### Band gap, density and mean nearest-neighbour distance of crystals that contain boron from calculation

The following table summarizes the band gap, density and mean nearest-neighbour distance calculated for 16 crystals that contain boron, where every calculation used r2SCAN in VASP 6.6.1.

```
crystal            band gap (eV)  density (g/cm³)  mean nearest-neighbour distance (Å)
ThYNi4B4C2 (Cmmm)          0.000             7.74                                1.874
LuRu3B2 (P6/mmm)           0.000            10.73                                2.316
Nb5MoB3C3 (P3m1)           0.000             7.53                                2.208
Hf4TiB5 (Immm)             0.000             9.98                                2.362
AlB5P2N4 (Cm)              0.459             2.44                                1.521
AlB2P3 (I-4m2)             0.877             2.73                                2.063
B4SbP3 (I-42m)             1.167             4.11                                2.000
B3AsP2 (Imm2)              1.332             3.81                                1.973
AlInBN3 (P3m1)             1.415             5.11                                1.756
BP (zinc blende)           1.438             2.98                                1.962
AgSiBO4 (I-4)              3.015             4.45                                1.626
Ga3B2N5 (I-4m2)            3.360             5.55                                1.761
AlGa2B3N6 (Cm)             3.551             4.61                                1.646
Al2BN3 (P6_3mc)            4.953             3.29                                1.719
SrAl2B2O7 (R32)            5.253             2.73                                1.548
YB3O6 (Ibam)               5.643             3.68                                1.476
```

Of all entries, Hf4TiB5 shows the largest mean nearest-neighbour distance, 2.362 Å, and YB3O6 the smallest, 1.476 Å. A smaller mean nearest-neighbour distance is mostly found in crystals whose band gap is larger. This trend does not hold for every pair, however. Of Ga3B2N5 and AlB5P2N4, Ga3B2N5 has the larger band gap (3.360 eV against 0.459 eV), yet its mean nearest-neighbour distance (1.761 Å) is larger than that of AlB5P2N4 (1.521 Å).